**Calculated volume per atom and density of states near the Fermi level for crystals of space group P6_3/mmc**

The following table gives the volume per atom and density of states near the Fermi level of 8 crystals of space group P6_3/mmc. The values are results of PBE calculations carried out in CP2K.

```
crystal  volume per atom (Å³)  DOS within 0.2 eV of the Fermi level (states/eV per atom)
Al3Ir                    15.5                                                        0.2
Cu3Sn                    15.1                                                        0.3
Al3Cu                    15.2                                                        0.4
InPb2N                   24.5                                                        0.4
BaCu                     36.7                                                        0.6
PdSb                     26.0                                                        0.7
NiRuGe                   13.4                                                        0.9
Pd                       15.5                                                        2.3
```

The largest volume per atom belongs to BaCu (36.7 Å³) and the smallest to NiRuGe (13.4 Å³). Between density of states near the Fermi level and volume per atom the table reveals no consistent trend.